Below you'll find minimum direct gaps of 11 crystals that contain nitrogen, as calculated with PBEsol+D3 in GPAW. Structures came from an earlier relaxation with PBE. Unlike the other columns, the mean atomic mass follows from the formula alone.

| crystal | structure | minimum direct gap (eV) | mean atomic mass (u) |
|---|---|---|---|
| Cu3Ag3N2 | P-4m2 | 0.516 | 67.8 |
| BaZnNF | P4/nmm | 1.474 | 58.9 |
| AlIn2N3 | I-4m2 | 0.362 | 49.8 |
| Zn2GeSnN4 | Pc | 0.647 | 47.3 |
| AlGaInN3 | Cm | 1.170 | 42.3 |
| Al2InN3 | P-3m1 | 2.648 | 35.1 |
| GaAlN2 | P3m1 | 2.633 | 31.2 |
| GaAlN2 | Pmn2_1 | 2.777 | 31.2 |
| Ca2HN | P-3m1 | 1.754 | 23.8 |
| MgSiN2 | P3m1 | 1.493 | 20.1 |
| Si3N4 | P6_3/m | 4.323 | 20.0 |

Mostly, the crystals with a higher mean atomic mass show a smaller minimum direct gap. Compare Al2InN3 with MgSiN2: Al2InN3 has the higher mean atomic mass, 35.1 u against 20.1 u, while its minimum direct gap of 2.648 eV is larger than the 1.493 eV of MgSiN2. One more exception concerns BaZnNF and Zn2GeSnN4. The mean atomic mass is 58.9 u for BaZnNF and 47.3 u for Zn2GeSnN4, so the mean atomic mass of BaZnNF is higher. Even so, BaZnNF ends up with a minimum direct gap of 1.474 eV, which is larger than the 0.647 eV of Zn2GeSnN4.